# Calculated density of states near the Fermi level, change in volume per atom and distance to the site's neighbours of point defects in crystals that contain silicon

The following 10 point defects in crystals that contain silicon are shown with density of states near the Fermi level, change in volume per atom and distance to the site's neighbours. The calculations used LDA and were run in SIESTA 5.4.2.

```
crystal      crystal structure                      defect  DOS within 0.4 eV of the Fermi level (states/eV per atom)  change in volume (%)  mean distance to neighbours (Å)
Ca2Cd6SiGe                P4mm                    8.33% In                                                       0.38                 0.759                           2.9240
CaSi2                     R-3m                      25% Al                                                       0.31                 5.333                           2.3503
NiSi                     P2_13                      25% Al                                                       0.38                10.884                           2.4976
Si3C                      R-3m                     16.7% P                                                       0.23                 2.537                           2.0384
SiP2                      Pa-3   C-doped, cell of 24 atoms                                                       0.18                -3.208                           2.0000
ZrTi3Si4                    Pm                    12.5% Al                                                       0.42                 1.518                           2.6338
SiGe2C                     R3m                       25% S                                                       0.19                 9.260                           2.1789
NbSi3C4                   P3m1                     6.25% N                                                       0.27                -0.561                           1.9385
Ti3Co2NiSi3               Amm2                    16.7% In                                                       0.69                 4.702                           2.6070
NiSi2                 fluorite  Fe-doped, cell of 24 atoms                                                       0.22                -1.507                           2.2677
```

The density of states near the Fermi level is highest for Ti3Co2NiSi3 with 16.7% In (0.69 states/eV per atom) and lowest for C-doped SiP2 (0.18 states/eV per atom). Where the density of states near the Fermi level is higher, the distance to the site's neighbours is mostly larger as well. One exception is NbSi3C4 with 6.25% N against SiGe2C with 25% S. NbSi3C4 with 6.25% N has the higher density of states near the Fermi level (0.27 states/eV per atom against 0.19 states/eV per atom), but its distance to the site's neighbours is smaller: 1.9385 Å against 2.1789 Å. Of these crystals, 3 contain nickel. Their mean density of states near the Fermi level is 0.43 states/eV per atom, against 0.28 states/eV per atom for the others.